## Mean nearest-neighbour distance, density and formation energy of selected crystals that contain scandium

Calculation setup: PET-OMat-S+D3(BJ), code UPET 0.3.1. The table gives mean nearest-neighbour distance, density and formation energy for 8 crystals that contain scandium. The mean atomic mass is not a calculated result. It follows directly from the formula.

\begin{tabular}{lrrrrr}
\hline
crystal & structure & mean nearest-neighbour distance (Å) & density (g/cm³) & mean atomic mass (u) & formation energy (eV/atom) \\
\hline
Sc5AlN6 & P4/mmm & 2.1483 & 4.3 & 28.0 & -1.955 \\
Sc9AlIn2N12 & C2/m & 2.2006 & 5.1 & 34.6 & -1.659 \\
Y2ScGaN4 & R3m & 2.2914 & 5.9 & 43.6 & -1.470 \\
Sc3AlInN5 & Imm2 & 2.1636 & 5.2 & 34.7 & -1.450 \\
Sc2InN3 & C2/m & 2.2375 & 5.8 & 41.1 & -1.355 \\
Sc2GaInN4 & Pmm2 & 2.2009 & 6.1 & 41.3 & -1.023 \\
ScAgTeS & I2\_12\_12\_1 & 2.5455 & 4.7 & 78.1 & -0.858 \\
Sc2BiSbTe6 & Pm & 2.9229 & 6.5 & 118.6 & -0.688 \\
\hline
\end{tabular}

There is a positive tendency between mean nearest-neighbour distance and mean atomic mass. Where the mean nearest-neighbour distance is larger, the mean atomic mass is mostly higher too. Sc9AlIn2N12 goes against this: its mean nearest-neighbour distance is larger than that of Sc3AlInN5 (2.2006 Å against 2.1636 Å), yet its mean atomic mass is lower (34.6 u against 34.7 u). The largest mean nearest-neighbour distance in the table belongs to Sc2BiSbTe6 (2.9229 Å), the smallest to Sc5AlN6 (2.1483 Å).